# Mean nearest-neighbour distance, density and formation energy of crystals that contain tin from calculation

For 6 crystals that contain tin, we calculated the mean nearest-neighbour distance, density and formation energy with PBEsol, using VASP 6.6.1. The results are given below. Unlike the other columns, the mean atomic mass is derived from the formula rather than calculated.

\begin{tabular}{lrrrr}
\hline
crystal & mean nearest-neighbour distance (Å) & density (g/cm³) & mean atomic mass (u) & formation energy (eV/atom) \\
\hline
In3CuAg2Sn2 (Pm) & 2.7741 & 8.3 & 107.65 & 0.027 \\
Cu5AgSn2 (Pm) & 2.6172 & 9.4 & 82.88 & 0.007 \\
Cu2HgSnSeS3 (Cm) & 2.3475 & 6.0 & 77.69 & -0.312 \\
AlSn2BiO6 (Fm-3m) & 2.0972 & 7.5 & 56.94 & -1.401 \\
Li2Sn2C3 (R3m) & 2.1596 & 4.9 & 41.05 & 0.867 \\
TiGe2SnO8 (Cmm2) & 1.9142 & 5.9 & 36.65 & -2.084 \\
\hline
\end{tabular}

Where the formation energy is higher, the mean nearest-neighbour distance is usually larger too. Compared with Cu5AgSn2, Li2Sn2C3 has a higher formation energy (0.867 eV/atom against 0.007 eV/atom) but a smaller mean nearest-neighbour distance (2.1596 Å against 2.6172 Å), contrary to the trend. Li2Sn2C3 has the highest formation energy in the table, and TiGe2SnO8 has the lowest formation energy.